Computed band gap, volume per atom and density of crystals that contain cadmium

For 9 crystals that contain cadmium we calculated the band gap, volume per atom and density with PBEsol+D3(BJ) in VASP 6.6.1, and the results are gathered in the table below. The mean atomic mass in the table was not calculated but simply worked out from each formula.

```
crystal,structure,mean atomic mass (u),band gap (eV),volume per atom (Å³),density (g/cm³)
Cd3PbTe4,P-43m,132,0.4,36.02,6.079
Cd4TeSe2S,P-42m,96,0.5,27.83,5.722
CdSe,wurtzite,96,0.6,27.37,5.806
CdGeAs2,I-42d,84,0.0,24.37,5.704
ZnCd3S4,P-43m,66,1.3,22.65,4.866
CdP2,Pna2_1,58,1.3,22.13,4.361
MgIn4CdO8,F-43m,52,1.5,13.18,6.516
CdO,rock salt,64,0.0,12.74,8.369
ZnCdO2,P4/mmm,52,0.0,11.36,7.668
```

The volume per atom ranges from 11.36 Å³ for ZnCdO2 up to 36.02 Å³ for Cd3PbTe4. The volume per atom and the mean atomic mass broadly move together here, with a larger volume per atom typically paired with a higher mean atomic mass.

The tendency does not hold for CdP2 and CdO. Although the volume per atom of CdP2 is larger (22.13 Å³ against 12.74 Å³), its mean atomic mass is lower than that of CdO (58 u against 64 u). The 3 crystals that contain oxygen have a mean volume per atom of 12.43 Å³, while the others average 26.73 Å³.